**Calculated defect formation energy, maximum shift of a host atom and density of states near the Fermi level of point defects in crystals that contain tantalum**

In this section I turn to 8 point defects in crystals that contain tantalum. Their defect formation energy, maximum shift of a host atom and density of states near the Fermi level, as listed below, come from calculations with PBEsol that I carried out in VASP.

```
crystal       crystal structure                                      defect  defect formation energy (eV)  max. shift of a host atom (Å)  DOS within 0.4 eV of the Fermi level (states/eV per atom)
Ba2LaTaCu2O8             P4/mmm         Ta-on-Cu antisite, cell of 28 atoms                        −4.220                          0.254                                                       0.12
Zr2TaC3                   P-3m1         Zr-on-Ta antisite, cell of 24 atoms                        −0.436                          0.048                                                       0.23
TaWMoN3                  Pmn2_1                Mo vacancy, cell of 23 atoms                        −0.628                          0.084                                                       0.26
TaNb3N4                    Pmm2  Nb vacancy (site 3 of 3), cell of 31 atoms                         2.182                          0.096                                                       0.26
HfTa2C3                   P-3m1         Ta-on-Hf antisite, cell of 48 atoms                         0.862                          0.035                                                       0.27
TiTaNbC3                   P3m1            N interstitial, cell of 25 atoms                         3.591                          0.164                                                       0.30
TaNbC2                    P-3m1                Ta vacancy, cell of 31 atoms                         6.482                          0.161                                                       0.32
TaC                      P6_3mc           Ta interstitial, cell of 33 atoms                         2.760                          0.605                                                       0.40
```

No crystal in the table exceeds the Ta vacancy in TaNbC2 in defect formation energy (6.482 eV), and none falls below the Ta-on-Cu antisite in Ba2LaTaCu2O8 (−4.220 eV). There is a tendency, though not a strict one, for the defect formation energy to increase with the density of states near the Fermi level. A counterexample: the Mo vacancy in TaWMoN3 (density of states near the Fermi level 0.26 states/eV per atom, defect formation energy −0.628 eV) and the Zr-on-Ta antisite in Zr2TaC3 (density of states near the Fermi level 0.23 states/eV per atom, defect formation energy −0.436 eV). The density of states near the Fermi level of the Mo vacancy in TaWMoN3 is higher, yet its defect formation energy is lower. Averaged over the 3 crystals that contain niobium, the defect formation energy is 4.085 eV. For the remaining crystals the mean is −0.332 eV.